### Results for crystals that contain selenium: elastic constant C11, formation energy, elastic constant C12 and Debye temperature

Using the unnamed code at the PBEsol level, we calculated the elastic constant C11, formation energy, elastic constant C12 and Debye temperature of 8 crystals that contain selenium. The table summarizes the results.

| crystal | structure | C11 (GPa) | formation energy (eV/atom) | C12 (GPa) | elastic Debye temperature (K) |
|---|---|---|---|---|---|
| Cd3Te2Se | P3m1 | 67.20 | −0.429 | 34.04 | 165.98 |
| Bi2Se3 | P-3m1 | 71.35 | −0.371 | 23.61 | 140.40 |
| CdSe | wurtzite | 72.95 | −0.568 | 44.41 | 179.54 |
| Cd5TeSeS3 | R3m | 75.68 | −0.548 | 45.58 | 191.04 |
| Ge4TeSe3 | R3m | 107.11 | −0.190 | 25.56 | 264.97 |
| Ba2Fe2H2Se2O | I4/mmm | 114.23 | −0.881 | 59.99 | 297.71 |
| Ge3SeS2 | P-3m1 | 134.76 | −0.267 | 28.36 | 388.86 |
| ThGeSe | I4/mmm | 167.92 | −1.324 | 69.04 | 284.40 |

With −0.190 eV/atom, Ge4TeSe3 shows the highest formation energy. ThGeSe shows the lowest, with −1.324 eV/atom. A higher formation energy mostly goes with a lower elastic constant C12. Compared with CdSe, Cd5TeSeS3 has a higher formation energy, −0.548 eV/atom against −0.568 eV/atom, and nevertheless a higher elastic constant C12, 45.58 GPa against 44.41 GPa.